## Computed electron affinity, minimum direct gap, mean nearest-neighbour distance and surface energy of films that contain sulfur

We calculated the electron affinity, minimum direct gap, mean nearest-neighbour distance and surface energy of 10 films that contain sulfur. The method was HSE06, and the program was VASP 6.6.1. The results fill the table below.

```
crystal            crystal structure    film  electron affinity (eV)  minimum direct gap (eV)  mean nearest-neighbour distance (Å)  surface energy (J/m²)
RhSbS(001)                     P2_13   9.0 Å                     4.6                      0.8                                 2.39                   1.08
MgS(11-20)                  wurtzite  18.1 Å                     2.7                      4.5                                 2.42                   0.59
SnS2(110)                      I-42d  10.1 Å                     4.6                      2.7                                 2.34                   0.56
CdZnS2(110)                    I-42d   7.9 Å                     3.6                      3.1                                 2.34                   0.42
Ga4CdSb4S(11-20)                 R3m   4.3 Å                     3.5                      2.1                                 2.52                   0.39
MgZn3Cd2S6(10-10)               P31m  17.6 Å                     3.6                      3.2                                 2.37                   0.34
ZnHgS2(11-20)                    R3m   5.9 Å                     3.9                      2.5                                 2.34                   0.30
Cu2SiSeS2(010)                  Imm2  22.0 Å                     3.9                      1.4                                 2.20                   0.26
K2S3(100)                     Cmc2_1   7.2 Å                     2.4                      2.8                                 2.49                   0.22
AgPbAsS3(001)                 P2_1/c   7.2 Å                     3.4                      2.2                                 2.40                   0.21
```

The mean nearest-neighbour distance and the electron affinity tend to move in opposite directions. Where the mean nearest-neighbour distance is larger, the electron affinity is usually smaller. RhSbS(001) and CdZnS2(110) go against the trend. The mean nearest-neighbour distance is 2.39 Å for RhSbS(001) and 2.34 Å for CdZnS2(110). But the electron affinity is 4.6 eV for RhSbS(001) and 3.6 eV for CdZnS2(110), so it is larger for RhSbS(001).